**Crystals that contain boron: minimum direct gap, effective hole mass and formation energy**

The table below collects the minimum direct gap, effective hole mass and formation energy of 16 crystals that contain boron, all of them calculated with PBE+D3(BJ) in VASP 6.6.1. The calculations leave open whether all of the crystals considered can be made, and a number of them exist only on paper.

```
crystal           minimum direct gap (eV)  hole mass (mₑ)  formation energy (eV/atom)
AlB5N6 (R32)                        3.764             1.0                      -1.094
InB6N7 (Fmm2)                       3.392             1.2                      -0.849
ScB6N7 (Fmm2)                       2.521             1.1                      -1.076
ScB7N8 (Cmm2)                       2.273             2.0                      -0.958
AlGaB2N4 (P-6m2)                    2.248             0.5                      -0.171
AlB5P3N3 (C2)                       1.823             0.5                      -0.335
LiBS2 (R3m)                         1.292             0.8                      -0.658
ScB5N6 (Amm2)                       1.201             1.4                      -0.822
B2PN (Pmm2)                         1.116             0.5                      -0.247
Al2B4PN5 (Amm2)                     0.987             1.1                      -0.339
AlB7P2N6 (Cm)                       0.889             0.4                      -0.504
Al2B4AsN5 (Amm2)                    0.832             0.6                      -0.274
AlB7P8 (Imm2)                       0.762             0.4                       0.186
AlB5As6 (Amm2)                      0.678             0.5                       0.508
ZnB2I8 (P-3m1)                      0.456             1.2                      -0.241
B4AsN3 (P-6m2)                      0.398             0.1                       0.232
```

The minimum direct gap broadly moves against the formation energy, so that crystals whose formation energy is higher tend to have a minimum direct gap that is smaller. The tendency does not hold everywhere. Compared with AlB7P2N6, AlGaB2N4 has the higher formation energy (-0.171 eV/atom against -0.504 eV/atom) but a minimum direct gap that is larger, 2.248 eV against 0.889 eV. Of the crystals listed, AlB5N6 has the largest minimum direct gap, 3.764 eV, and B4AsN3 the smallest, at 0.398 eV. Averaged over the 3 crystals that contain arsenic, the minimum direct gap comes to 0.636 eV, compared with 1.748 eV for the remainder.